### Calculated work function and density of states near the Fermi level of films with (11-20) faces

The table lists the work function and density of states near the Fermi level of 17 films with (11-20) faces, which I calculated with PBE in CP2K. The calculations start from structures previously relaxed with LDA.

| crystal | crystal structure | film | work function (eV) | DOS within 0.2 eV of the Fermi level (states/eV per atom) |
|---|---|---|---|---|
| NbAlN2(11-20) | R-3m | 8.6 Å | 3.587 | 0.20 |
| YTaC2(11-20) | R-3m | 9.7 Å | 3.203 | 0.25 |
| ZnCu3(11-20) | R-3m | 7.6 Å | 4.265 | 0.29 |
| Al6NiRu(11-20) | P-6m2 | 10.4 Å | 4.686 | 0.31 |
| TaNbC2(11-20) | P-6m2 | 11.0 Å | 4.007 | 0.31 |
| TiTaNbC3(11-20) | P3m1 | 7.7 Å | 3.844 | 0.37 |
| Hf3TiC4(11-20) | R-3m | 8.0 Å | 3.712 | 0.40 |
| RuWN2(11-20) | P3m1 | 4.2 Å | 3.933 | 0.45 |
| CoPdO2(11-20) | R-3m | 8.4 Å | 4.458 | 0.46 |
| CoNiSi4(11-20) | R-3m | 3.7 Å | 4.768 | 0.49 |
| NiSnSb2(11-20) | R3m | 8.3 Å | 4.465 | 0.51 |
| GeSn(11-20) | NiAs type | 9.7 Å | 4.451 | 0.52 |
| MoN(11-20) | P6_3/mmc | 5.6 Å | 4.267 | 0.56 |
| VBC(11-20) | P-6m2 | 6.9 Å | 4.977 | 0.61 |
| HfTaN2(11-20) | P-6m2 | 4.5 Å | 3.914 | 0.70 |
| HfMoCN(11-20) | P3m1 | 4.4 Å | 3.686 | 0.73 |
| La2NiSi3(11-20) | P-6m2 | 6.0 Å | 3.447 | 0.90 |

I find no clear link between the work function and the density of states near the Fermi level in this set.